Here we have 18 crystals of space group F-43m. For each one the table gives the maximum zone-centre phonon frequency without LO shift and bulk modulus. These are calculated values, from PET-OMat-S runs in UPET.

| crystal | max. phonon at Γ, no LO shift (cm⁻¹) | bulk modulus (GPa) |
|---|---|---|
| ZrGaIr4 | 266.7 | 219.7 |
| Hf5SiN8 | 815.6 | 213.8 |
| MnAlCoSi | 361.2 | 201.1 |
| LaScIr4 | 215.2 | 187.7 |
| MnGaPtRu | 221.6 | 185.4 |
| CaZrPt4 | 240.4 | 166.8 |
| ScHfNi4 | 340.9 | 158.7 |
| ZnBe4Pd | 766.1 | 141.7 |
| CeZrNi4 | 289.2 | 130.5 |
| LuYCo4 | 248.3 | 100.8 |
| FeMo4S8 | 429.9 | 87.7 |
| BeWO4 | 1038.9 | 81.9 |
| BeMoO4 | 987.2 | 78.2 |
| GdMgHgPt | 180.3 | 75.8 |
| LiInCdNi | 347.9 | 72.6 |
| YMgCdAu | 191.1 | 67.1 |
| GaMo4Te8 | 269.3 | 61.0 |
| RbNdMgHg | 150.1 | 21.9 |

In this set, BeWO4 has the highest maximum zone-centre phonon frequency without LO shift: 1038.9 cm⁻¹. RbNdMgHg lies at the other end, with 150.1 cm⁻¹. Look at the bulk modulus and maximum zone-centre phonon frequency without LO shift columns side by side. No clear trend appears in this set. Compare two groups. Group one: the 3 crystals that contain beryllium, with a mean maximum zone-centre phonon frequency without LO shift of 930.7 cm⁻¹. Group two: the rest, with 304.5 cm⁻¹.